Listed here are 9 films with (10-10) faces together with their electron affinity, ionisation energy and band gap, each obtained from an LDA calculation in SIESTA. Before these calculations, the structures were relaxed with PBE.

| crystal | crystal structure | film | electron affinity (eV) | ionisation energy (eV) | band gap (eV) |
|---|---|---|---|---|---|
| Rb2SnF6(10-10) | P-3m1 | 5.4 Å | 2.1 | 7.2 | 5.1 |
| ZnSe(10-10) | wurtzite | 3.5 Å | 3.4 | 5.9 | 2.5 |
| Zn3Cd3TeSe3S2(10-10) | P31m | 12.6 Å | 4.3 | 5.8 | 1.5 |
| MgO(10-10) | wurtzite | 11.5 Å | 2.8 | 5.5 | 2.7 |
| HgTe(10-10) | P3_221 | 15.1 Å | 4.5 | 5.4 | 0.9 |
| Sc2AlN3(10-10) | P-3m1 | 5.4 Å | 3.4 | 5.1 | 1.7 |
| SiC(10-10) | P6_3mc | 10.7 Å, H-capped | 2.6 | 5.1 | 2.5 |
| GaAs(10-10) | wurtzite | 10.5 Å | 4.2 | 5.1 | 0.9 |
| ZnS(10-10) | P6_3mc | 4.4 Å | 4.3 | 4.9 | 0.6 |

Where the band gap is larger, the ionisation energy is mostly higher as well. SiC(10-10) goes against this trend. Its band gap is larger than that of Zn3Cd3TeSe3S2(10-10), 2.5 eV against 1.5 eV. Yet its ionisation energy is lower, 5.1 eV against 5.8 eV. Rb2SnF6(10-10) shows the highest ionisation energy in the table (7.2 eV), while the lowest belongs to ZnS(10-10) (4.9 eV).